**The minimum direct gap and density of crystals that contain gallium from calculation**

For 15 crystals that contain gallium, the table gives the minimum direct gap and density as calculated with optB88-vdW in CP2K 2026.2.

\begin{tabular}{lrr}
\hline
crystal & minimum direct gap (eV) & density (g/cm³) \\
\hline
Li2GaInS4 (I-4) & 2.3 & 3.12 \\
GaTe (R3m) & 0.2 & 5.14 \\
AgGaS2 (I-42d) & 0.8 & 4.50 \\
K2GaInS4 (I-4) & 1.9 & 2.99 \\
Al6GaSbAs6 (R3m) & 0.2 & 3.88 \\
GaAlN2 (P3m1) & 2.7 & 4.61 \\
GaP (zinc blende) & 1.3 & 3.97 \\
AlGa4P5 (I-4m2) & 1.6 & 3.64 \\
Al2GaAs3 (I-4m2) & 1.1 & 4.06 \\
AlGa2N3 (Immm) & 1.0 & 6.12 \\
GaCd2AgSe4 (I-42m) & 0.2 & 5.31 \\
GaAlN2 (R-3m) & 2.5 & 5.67 \\
ScGaO3 (R3c) & 3.6 & 4.93 \\
GaB4N5 (R3m) & 2.7 & 4.31 \\
Al3GaAs2P2 (P3m1) & 1.2 & 3.38 \\
\hline
\end{tabular}

Of all entries, AlGa2N3 has the highest density and K2GaInS4 the lowest density, with 6.12 g/cm³ and 2.99 g/cm³. The data show no clear connection between the density and the minimum direct gap. The 4 crystals that contain nitrogen have a mean density of 5.18 g/cm³, the others one of 4.08 g/cm³.